Films with (001) faces: ionisation energy, mean nearest-neighbour distance and band gap

Included here are 11 films with (001) faces, each with its ionisation energy, mean nearest-neighbour distance and band gap. The calculations were carried out in Quantum ESPRESSO at the PBEsol level.

| crystal | crystal structure | film | ionisation energy (eV) | mean nearest-neighbour distance (Å) | band gap (eV) |
|---|---|---|---|---|---|
| Hg2P3Cl(001) | C2/c | 11.2 Å | 5.16 | 2.3990 | 0.34 |
| BiSeCl(001) | Pnma | 15.0 Å | 5.95 | 2.8102 | 1.63 |
| ZrHfO4(001) | P2_1/c | 5.4 Å | 6.75 | 1.9621 | 3.60 |
| LiGaO2(001) | I4_1/amd | 10.7 Å | 5.62 | 1.9730 | 1.57 |
| ZrGeSeO3(001) | – | 10 Å, Se at the surface | 4.85 | 1.9397 | 0.30 |
| PbSO3(001) | Pnma | 13.5 Å | 6.08 | 1.7346 | 3.48 |
| MgO(001) | rock salt | 8.4 Å | 5.28 | 2.0994 | 3.61 |
| LiAlO2(001) | P4_12_12 | 6.3 Å | 6.37 | 1.7399 | 3.85 |
| TiGeO4(001) | I4_1/a | 10.2 Å | 7.23 | 1.8354 | 2.56 |
| Os3Se4S2(001) | – | 9 Å, S at the surface | 4.96 | 2.3636 | 0.24 |
| CaCl2(001) | Pnnm | 8.2 Å | 7.16 | 2.6148 | 5.20 |

Across the set, ionisation energy ranges from 4.85 eV for ZrGeSeO3(001) to 7.23 eV for TiGeO4(001). There is a broad tendency for a higher ionisation energy to go with a larger band gap. The trend does not hold for TiGeO4(001) and MgO(001). Although TiGeO4(001) has the higher ionisation energy of the two (7.23 eV versus 5.28 eV), its band gap of 2.56 eV is smaller than that of MgO(001) (3.61 eV). Although their ionisation energy is almost identical, 7.23 eV for TiGeO4(001) and 7.16 eV for CaCl2(001), the two differ markedly in band gap: 2.56 eV against 5.20 eV. Averaged over the 3 entries that contain selenium, the ionisation energy is 5.25 eV, compared with 6.21 eV for the rest.